Films that contain strontium, surface energy and mean nearest-neighbour distance

10 films that contain strontium, surface energy and mean nearest-neighbour distance. All values calculated with PET-MAD-S 1.6+D3(BJ) in UPET.

```
crystal         crystal structure    film  surface energy (J/m²)  mean nearest-neighbour distance (Å)
SrB6(110)                   Pm-3m   5.9 Å                    3.5                                1.841
Sr2ZrTiO6(100)               I4/m  11.2 Å                    1.4                                2.046
SrHfO3(100)                  Pnma  11.5 Å                    1.7                                2.104
Sr4MgZnN4(100)               Cmmm  10.8 Å                    0.7                                2.154
Sr2CaF6(11-20)              P-3m1   3.9 Å                    0.7                                2.306
SrPbF4(11-20)                R-3m   4.2 Å                    0.5                                2.324
SrCa2F6(110)                 Immm   6.5 Å                    0.6                                2.350
SrCaF4(101)                P4/mmm   9.7 Å                    0.6                                2.383
SrF2(111)                fluorite  10.1 Å                    0.5                                2.483
SrCaSbI(110)               P4/mmm  13.2 Å                    0.4                                3.167
```

Surface energy and mean nearest-neighbour distance tend to move in opposite directions: where surface energy is higher, mean nearest-neighbour distance is mostly smaller. One exception: SrCaF4(101), with surface energy 0.6 J/m², has a mean nearest-neighbour distance of 2.383 Å, while SrPbF4(11-20), with surface energy 0.5 J/m², has 2.324 Å. So SrCaF4(101) has the higher surface energy but its mean nearest-neighbour distance is larger. The 5 crystals that contain fluorine have a mean surface energy of 0.6 J/m², the others one of 1.5 J/m².